**Band gaps for a set of crystals that contain sulfur**

This file holds band gaps for 15 crystals that contain sulfur. The values come from r2SCAN calculations run in GPAW. Unlike the other values, the mean atomic mass does not come from the calculations. It is fixed by the formula.

| crystal | structure | mean atomic mass (u) | band gap (eV) |
|---|---|---|---|
| MgZnCd2S4 | P3m1 | 55.34 | 2.0 |
| HfSn3Se4S4 | R3m | 81.56 | 0.5 |
| Ba2ZrHfS6 | P2_1/c | 73.67 | 1.4 |
| Zn2CdHg3S6 | P3m1 | 86.44 | 0.7 |
| ZnHg2S3 | P3m1 | 93.79 | 0.4 |
| Na4Mg2SeS3 | Amm2 | 31.57 | 3.0 |
| WMoS3O | Amm2 | 65.33 | 0.0 |
| Ga4TeSeS2 | Ama2 | 68.70 | 0.4 |
| RbCuS2 | Cmcm | 53.28 | 1.1 |
| Hg4TeSe2S | Cm | 140.00 | 0.0 |
| Na3AsS4 | I-42m | 34.02 | 2.7 |
| SrC2S2N2 | C2/c | 29.11 | 4.2 |
| HfSnTeSe2S | P1 | 102.47 | 0.9 |
| Mg3ZnSeS3 | Pmm2 | 39.18 | 3.3 |
| CuAgS | Pnma | 67.83 | 0.7 |

Crystals with a larger band gap mostly have a lower mean atomic mass. There are exceptions. HfSnTeSe2S is an exception. Its band gap is larger than that of WMoS3O (0.9 eV against 0.0 eV). Yet its mean atomic mass is higher: 102.47 u against 65.33 u. Mean band gap: 2.8 eV for the 3 crystals that contain magnesium, 1.1 eV for the others.